Below are Young's modulus and elastic constant C13 for 10 crystals of three elements. Every value is a calculated result. The calculations used PET-OMat-S and were run in UPET 0.3.1.

```
crystal	Young's modulus (GPa)	C13 (GPa)
Mg2HgTe3 (P3m1)	31	23
Li6ZnAg (R-3m)	19	12
TaCr4C5 (R-3m)	343	163
HfMoN2 (P312)	383	202
HfMoN2 (P3m1)	374	231
Co5Ni4Pt (P3m1)	236	107
Ta2NbN3 (P-6)	440	160
TaVC2 (P3m1)	161	138
MgHgS2 (P3m1)	49	36
ZrSi5N8 (I-4)	210	172
```

For HfMoN2 (P3m1), the elastic constant C13 is 231 GPa. No other crystal in the table reaches this value. At the other end, Li6ZnAg has the lowest elastic constant C13, 12 GPa. Crystals with a higher elastic constant C13 mostly have a higher Young's modulus as well. Compare HfMoN2 (P3m1) with Ta2NbN3. The elastic constant C13 is 231 GPa for HfMoN2 (P3m1) and 160 GPa for Ta2NbN3, so it is higher for HfMoN2 (P3m1). The Young's modulus is 374 GPa for HfMoN2 (P3m1) and 440 GPa for Ta2NbN3, which is lower for HfMoN2 (P3m1). Consider the 4 crystals that contain nitrogen. Their elastic constant C13 averages 191 GPa. The remaining crystals average 80 GPa.